Below are 15 crystals of three elements with their longitudinal speed of sound, bulk modulus, Debye temperature and volume per atom, each calculated with r2SCAN using the unnamed code.

<table>
<tr><th>crystal</th><th>structure</th><th>longitudinal speed of sound (km/s)</th><th>bulk modulus (GPa)</th><th>elastic Debye temperature (K)</th><th>volume per atom (Å³)</th></tr>
<tr><td>Ga2In5Sb7</td><td>R3m</td><td>3.709</td><td>45</td><td>211</td><td>33.4</td></tr>
<tr><td>In2SbAs</td><td>Pmm2</td><td>3.850</td><td>49</td><td>222</td><td>31.8</td></tr>
<tr><td>Mg3CdS4</td><td>P-43m</td><td>5.570</td><td>60</td><td>314</td><td>23.3</td></tr>
<tr><td>LuIn3C3</td><td>P6_3/mmc</td><td>5.313</td><td>124</td><td>412</td><td>16.0</td></tr>
<tr><td>TiTaSi4</td><td>F222</td><td>7.230</td><td>170</td><td>607</td><td>14.2</td></tr>
<tr><td>TiTaSi4</td><td>P2/c</td><td>7.204</td><td>170</td><td>603</td><td>14.2</td></tr>
<tr><td>TaAgO3</td><td>cubic perovskite</td><td>6.339</td><td>227</td><td>483</td><td>12.4</td></tr>
<tr><td>NaTaO3</td><td>cubic perovskite</td><td>7.421</td><td>213</td><td>606</td><td>12.3</td></tr>
<tr><td>Sc2InN3</td><td>I4/mmm</td><td>8.165</td><td>202</td><td>705</td><td>11.8</td></tr>
<tr><td>SrGeO3</td><td>cubic perovskite</td><td>7.730</td><td>193</td><td>690</td><td>11.0</td></tr>
<tr><td>Li2ZrF6</td><td>P-31m</td><td>5.730</td><td>66</td><td>498</td><td>10.9</td></tr>
<tr><td>Li2NbF6</td><td>P-31m</td><td>5.364</td><td>66</td><td>440</td><td>10.7</td></tr>
<tr><td>NbMoN2</td><td>P-6m2</td><td>8.412</td><td>348</td><td>722</td><td>10.5</td></tr>
<tr><td>TaMoN2</td><td>P-6m2</td><td>7.165</td><td>358</td><td>612</td><td>10.4</td></tr>
<tr><td>CaGeO3</td><td>cubic perovskite</td><td>8.688</td><td>206</td><td>778</td><td>10.4</td></tr>
</table>

The table shows a tendency for the volume per atom to be smaller when the Debye temperature is higher. One exception involves TiTaSi4 (F222) and Li2NbF6. The Debye temperature of TiTaSi4 (F222) (607 K) exceeds that of Li2NbF6 (440 K), while its volume per atom (14.2 Å³) is larger than that of Li2NbF6 (10.7 Å³). A mean volume per atom of 23.2 Å³ holds for the 4 crystals that contain indium, against 12.8 Å³ for the rest.